Below are the volume per atom and density for 12 crystals of three elements, calculated with RPBE as implemented in Quantum ESPRESSO. The mean atomic mass is included for reference and follows from the formula, not from any calculation.

| crystal | structure | mean atomic mass (u) | volume per atom (Å³) | density (g/cm³) |
|---|---|---|---|---|
| Al4PN3 | P-43m | 23 | 13.0 | 2.883 |
| B4PN3 | P-43m | 15 | 7.5 | 3.236 |
| ScAlO3 | R-3c | 24 | 9.9 | 4.007 |
| Al2SeO2 | I4/mmm | 33 | 12.9 | 4.239 |
| ZrSiO4 | I-4m2 | 31 | 11.8 | 4.282 |
| Al3InN4 | P3m1 | 31 | 12.1 | 4.330 |
| HfTi3O8 | C222 | 38 | 12.6 | 4.946 |
| Ti4CN3 | Pm-3m | 31 | 9.9 | 5.167 |
| Ga4PN3 | P-43m | 44 | 14.1 | 5.173 |
| In4PN3 | P-43m | 67 | 18.6 | 5.925 |
| GaInN2 | P-4m2 | 53 | 14.1 | 6.274 |
| TaCu2Ru | P4/mmm | 102 | 14.2 | 11.960 |

As a rough rule in this table, the volume per atom is larger for crystals whose mean atomic mass is higher, although not every pair follows it. The trend breaks for ZrSiO4 relative to Al4PN3, where a higher mean atomic mass (31 u rather than 23 u) comes with a volume per atom that is smaller, namely 11.8 Å³ rather than 13.0 Å³. Looking at the volume per atom, the extremes are In4PN3 at 18.6 Å³ and B4PN3 at 7.5 Å³.